## Table of mean nearest-neighbour distance and surface energy for films that contain oxygen

The 11 films that contain oxygen in the table come with their mean nearest-neighbour distance and surface energy. These are SevenNet-l3i5+D3(BJ) results from SevenNet 0.13.0.

| crystal | crystal structure | film | mean nearest-neighbour distance (Å) | surface energy (J/m²) |
|---|---|---|---|---|
| SiGeO4(001) | P2_1/c | 7.0 Å | 1.7077 | 1.9 |
| HfGeO4(001) | I4_1/a | 7.9 Å | 1.8436 | 1.2 |
| ZrTiO4(100) | C2 | 7.3 Å | 1.8925 | 1.1 |
| TiO2(110) | rutile | 9.7 Å | 1.8941 | 1.1 |
| NbInO4(001) | P2/c | 7.8 Å | 1.9524 | 1.4 |
| HfO2(001) | Pbca | 5.0 Å | 2.0116 | 1.8 |
| ZrHfO4(010) | Pc | 5.0 Å | 2.0164 | 1.8 |
| ZrO2(001) | rutile | 8.1 Å | 2.0268 | 2.0 |
| In2O3(10-11) | R-3c | 9.1 Å | 2.0852 | 1.7 |
| MgO(001) | rock salt | 6.2 Å | 2.1025 | 1.3 |
| La2SO2(10-11) | P-3m1 | 6.2 Å | 2.4577 | 0.8 |

Knowing the mean nearest-neighbour distance tells little about the surface energy here. Of all entries, ZrO2(001) has the highest surface energy, 2.0 J/m². La2SO2(10-11) has the lowest one, 0.8 J/m².